The table below gives the volume per atom, formation energy and density of 11 crystals of space group Fmmm, calculated with PBE in GPAW. The mean atomic mass comes from the formula of each crystal rather than from the calculations.

| crystal | volume per atom (Å³) | mean atomic mass (u) | formation energy (eV/atom) | density (g/cm³) |
|---|---|---|---|---|
| AlCuIr | 14.2 | 94.25 | -0.07 | 11.02 |
| FeCoB | 8.9 | 41.86 | -0.27 | 7.80 |
| GaAgTeSe | 24.8 | 96.04 | -0.19 | 6.42 |
| InTlAsBr | 31.0 | 118.51 | -0.30 | 6.35 |
| Ta2NbAl9 | 16.0 | 58.14 | -0.36 | 6.04 |
| InTlAsCl | 29.8 | 107.39 | -0.37 | 5.99 |
| VMo2Si6 | 13.4 | 45.71 | -0.46 | 5.66 |
| TiTa2Al9 | 16.0 | 54.38 | -0.35 | 5.65 |
| Ti6TaNbSi8 | 15.0 | 49.11 | -0.47 | 5.42 |
| Ga2TeSe | 26.6 | 86.50 | -0.33 | 5.41 |
| Ca2CdGe | 25.8 | 66.30 | -0.46 | 4.27 |

The volume per atom ranges from 8.9 Å³ for FeCoB to 31.0 Å³ for InTlAsBr. In most cases, a crystal whose volume per atom is larger also has a higher mean atomic mass. For Ta2NbAl9 and AlCuIr, the relation is reversed. The volume per atom of Ta2NbAl9 is larger (16.0 Å³ against 14.2 Å³), but its mean atomic mass is lower (58.14 u against 94.25 u). On average, the volume per atom is 15.4 Å³ for the 3 crystals that contain aluminium, and 21.9 Å³ for the rest.

The densities here are likely slightly too low, since PBE usually gives volumes slightly larger than measured.